### Calculated volume per atom, density and formation energy of crystals that contain gallium

The table below lists volume per atom, density and formation energy for 19 crystals that contain gallium. All values were calculated with optB88-vdW in VASP.

| crystal | volume per atom (Å³) | density (g/cm³) | formation energy (eV/atom) |
|---|---|---|---|
| ScGaAs2 (R-3m) | 20.5 | 5.35 | -0.55 |
| KGa9Co2 (P6/mmm) | 17.7 | 6.12 | -0.25 |
| GaBAsN (Amm2) | 16.9 | 4.17 | -0.29 |
| Al3Ga3SbP5 (P3m1) | 22.2 | 3.53 | -0.45 |
| GaIn2As2P (P3m1) | 26.5 | 5.02 | -0.24 |
| Ga2InAs2P (P3m1) | 24.6 | 4.90 | -0.27 |
| AlGaIn2As2P2 (Fmm2) | 24.8 | 4.50 | -0.34 |
| GaIr (Pnma) | 15.3 | 14.25 | -0.28 |
| Ga3Rh (Cu3Au type) | 15.5 | 8.36 | -0.09 |
| Ga4TeSeS2 (P3m1) | 25.1 | 4.55 | -0.57 |
| GaIr (CsCl type) | 14.3 | 15.20 | -0.35 |
| YGaN2 (R-3m) | 12.1 | 6.38 | -0.98 |
| CaAl2Ga2 (P-3m1) | 22.5 | 3.44 | -0.27 |
| YGa3 (Cu3Au type) | 19.6 | 6.33 | -0.54 |
| Ba2GaSbO6 (P4/mmm) | 13.7 | 6.81 | -2.42 |
| Ga2SeS (P-6m2) | 23.7 | 4.40 | -0.67 |
| Sr2GaSbO6 (P4/mmm) | 12.7 | 6.05 | -2.47 |
| ZnGa2Pt (P-3m1) | 18.1 | 9.17 | -0.33 |
| MnGaFeCo (F-43m) | 11.5 | 8.65 | -0.14 |

Crystals with a larger volume per atom tend to have a lower density. An exception appears for ZnGa2Pt and Sr2GaSbO6, where ZnGa2Pt has the larger volume per atom (18.1 Å³ against 12.7 Å³) but a higher density (9.17 g/cm³ against 6.05 g/cm³).

Although ZnGa2Pt has the larger volume per atom, it is the denser of the two because its atoms are heavier on average, at 99.98 u against 46.27 u for Sr2GaSbO6. The density ranges from 3.44 g/cm³ for CaAl2Ga2 to 15.20 g/cm³ for GaIr (CsCl type). The mean density comes to 3.82 g/cm³ across the 3 crystals that contain aluminium, and to 7.23 g/cm³ across the others. A similar volume per atom does not mean a similar density: GaIr (Pnma) and Ga3Rh have 15.3 Å³ and 15.5 Å³, but 14.25 g/cm³ and 8.36 g/cm³. These results do not tell us if every crystal listed can be made. Some exist only on paper.